Crystals of space group P4_32_12: lattice parameter a, bulk modulus and elastic constant C33

Below are calculated lattice parameter a, bulk modulus and elastic constant C33 for 6 crystals of space group P4_32_12. The values come from PET-OMAD-S calculations run in UPET 0.3.1.

| crystal | a (Å) | bulk modulus (GPa) | C33 (GPa) |
|---|---|---|---|
| Ba3Ge2 | 6.2350 | 30.2 | 58.50 |
| Ba3Si2 | 6.1657 | 31.5 | 60.22 |
| SO2 | 5.8882 | 4.0 | 7.61 |
| SiO2 | 5.0361 | 11.4 | 39.30 |
| TeO2 | 4.8644 | 54.1 | 153.66 |
| CO2 | 4.0208 | 132.7 | 212.38 |

Sorting by elastic constant C33 gives the same order as sorting by bulk modulus, for every crystal in the table. The highest elastic constant C33 belongs to CO2 and the lowest elastic constant C33 to SO2.